Below, 9 crystals that contain iron are compared by their longitudinal speed of sound, shear modulus, maximum atomic spin moment and Debye temperature, each calculated with PBEsol as implemented in VASP 6.6.1.

| crystal | structure | longitudinal speed of sound (km/s) | shear modulus (GPa) | max. spin moment of an atom (μB) | elastic Debye temperature (K) |
|---|---|---|---|---|---|
| CdFe2O4 | I4_1/amd | 5.8 | 36 | 3.7 | 369.8 |
| Fe3W | Fm-3m | 5.4 | 79 | 2.5 | 372.2 |
| FeO | I4/mmm | 6.1 | 38 | 3.5 | 394.8 |
| TaFe3 | Fm-3m | 5.6 | 94 | 2.5 | 407.7 |
| ZrFe2 | cubic Laves | 5.7 | 71 | 1.7 | 409.2 |
| FeRu | CsCl type | 6.1 | 106 | 2.4 | 456.9 |
| FeCo2Si | Heusler | 6.6 | 84 | 2.7 | 497.4 |
| InFe3C | Pm-3m | 6.5 | 110 | 1.2 | 525.5 |
| Sr2MnFeO6 | P4/mmm | 7.3 | 107 | 2.8 | 637.9 |

- The longitudinal speed of sound spans from 5.4 km/s for Fe3W up to 7.3 km/s for Sr2MnFeO6.
- Broadly, crystals with a higher Debye temperature also tend to have a higher longitudinal speed of sound.
- Still, there are departures from the trend, such as TaFe3 and CdFe2O4. Here TaFe3 has the higher Debye temperature, at 407.7 K against 369.8 K, while its longitudinal speed of sound is lower, at 5.6 km/s against 5.8 km/s.
- Likewise, the Debye temperature of ZrFe2 (409.2 K) is higher than that of FeO (394.8 K), even though the longitudinal speed of sound of ZrFe2 is lower: 5.7 km/s against 6.1 km/s.